## Worked example: volume per atom, elastic constant C13 and elastic constant C11 of crystals that contain copper

Below are 9 crystals that contain copper. For each one the volume per atom, elastic constant C13 and elastic constant C11 were calculated with PET-MAD-S 1.6, using UPET.

| crystal | volume per atom (Å³) | C13 (GPa) | C11 (GPa) |
|---|---|---|---|
| Al2CuRh (P3m1) | 13.96 | 80.2 | 193.8 |
| NbCu (P4/nmm) | 15.20 | 111.2 | 171.0 |
| LiCuCl2 (P4/mmm) | 16.53 | 39.2 | 76.0 |
| InCuPdBi (P3m1) | 20.45 | 66.8 | 101.1 |
| CdCuS2 (P3m1) | 20.99 | 47.5 | 90.8 |
| CuAu2Sn3 (P6_3/mcm) | 21.57 | 59.5 | 94.5 |
| NaCu2SbS4 (I-42m) | 21.65 | 47.9 | 75.2 |
| GaCuSe2 (P-4m2) | 21.84 | 53.0 | 108.8 |
| CuBiTe2 (R3m) | 33.06 | 33.8 | 33.6 |

Al2CuRh has the highest elastic constant C11 in the table, 193.8 GPa. The lowest elastic constant C11 belongs to CuBiTe2, with 33.6 GPa. The elastic constant C13 and the elastic constant C11 mostly rise together. A crystal with a higher elastic constant C13 usually has a higher elastic constant C11. Compare NbCu and Al2CuRh. The elastic constant C13 is higher for NbCu, 111.2 GPa against 80.2 GPa. Still, the elastic constant C11 of NbCu is lower, 171.0 GPa against 193.8 GPa.